# Electron affinity, ionisation energy and minimum direct gap across films with (0001) faces

Here we have 9 films with (0001) faces, and the table gives their electron affinity, ionisation energy and minimum direct gap as we calculate them with PBEsol in Quantum ESPRESSO.

| crystal | crystal structure | film | electron affinity (eV) | ionisation energy (eV) | minimum direct gap (eV) |
|---|---|---|---|---|---|
| LiNbO3(0001) | R-3 | 9.4 Å | 2.7 | 6.779 | 4.047 |
| Sc2O3(0001) | P-3m1 | 11.1 Å | 3.2 | 7.032 | 4.012 |
| SiO2(0001) | – | 9 Å, O at the surface | 4.7 | 8.373 | 3.778 |
| ScInO3(0001) | R-3 | 9.6 Å | 3.5 | 6.489 | 2.963 |
| Al5InO9(0001) | – | 13 Å, In at the surface | 2.4 | 4.479 | 2.046 |
| ScIn3O6(0001) | – | 10 Å, Sc at the surface | 4.7 | 6.757 | 2.034 |
| SiSn(0001) | P6_3/mmc | 6.9 Å, H-capped | 4.0 | 4.662 | 0.692 |
| Bi(0001) | R-3m | 3.9 Å | 4.2 | 4.698 | 0.479 |
| Rb3Sb(0001) | P6_3/mmc | 16.7 Å | 1.9 | 2.117 | 0.420 |

Minimum direct gap and ionisation energy tend to move together here: a larger minimum direct gap usually comes with a higher ionisation energy. LiNbO3(0001) breaks this: its minimum direct gap is 4.047 eV against 3.778 eV for SiO2(0001), so it has the larger minimum direct gap, yet its ionisation energy of 6.779 eV is lower than the 8.373 eV of SiO2(0001). The same thing happens with Al5InO9(0001) and Bi(0001). Going from Bi(0001) to Al5InO9(0001), the minimum direct gap rises from 0.479 eV to 2.046 eV, and still the ionisation energy of Al5InO9(0001), at 4.479 eV, is lower than the 4.698 eV of Bi(0001).